# Crystals that contain tantalum: formation energy and elastic constant C33

The table below lists the formation energy and elastic constant C33 of 8 crystals that contain tantalum, calculated with SevenNet-l3i5+D3(BJ) in SevenNet 0.13.0.

| crystal | formation energy (eV/atom) | C33 (GPa) |
|---|---|---|
| TaAlPb2O6 (P4/mmm) | -2.2685 | 278.8 |
| Rb3Ta3B2O12 (P-62m) | -2.6628 | 312.9 |
| KLiTa2O6 (R3) | -2.6863 | 205.9 |
| LiTaO3 (R3c) | -2.7558 | 246.3 |
| Ba2TaAlO6 (P4/mmm) | -3.0364 | 210.4 |
| ScTi2TaO8 (I-4) | -3.0828 | 254.6 |
| Sr3TaAl3Si2O14 (P321) | -3.1253 | 199.4 |
| ScZrTiTaO8 (I-4) | -3.1588 | 326.1 |

The elastic constant C33 ranges from 199.4 GPa for Sr3TaAl3Si2O14 to 326.1 GPa for ScZrTiTaO8. I don't see a clear connection between the elastic constant C33 and the formation energy in these results.